# Crystals that contain oxygen: volume per atom, band gap and density

The table lists volume per atom, band gap and density for 7 crystals that contain oxygen, all calculated with vdW-DF-C09 in SIESTA.

```
crystal	volume per atom (Å³)	band gap (eV)	density (g/cm³)
Sr2CuO3 (Immm)	14.3	0.0	5.5
CoPdSeO (R3m)	13.9	0.0	7.8
TiNbV2O8 (C2/m)	10.4	0.0	4.9
SnO2 (rutile)	12.6	0.2	6.6
Au2O3 (Fdd2)	13.1	0.7	11.2
CaHfSnPbO6 (F-43m)	13.7	3.2	7.8
BaSrHf2O6 (Imm2)	14.0	3.8	8.0
```

Crystals with a higher density tend to have a larger band gap as well, though not in every case. An exception is CoPdSeO against SnO2. Its density is higher (7.8 g/cm³ against 6.6 g/cm³), yet its band gap is smaller (0.0 eV against 0.2 eV). Some of these crystals exist only on paper, and the calculations here do not show which of them can be made.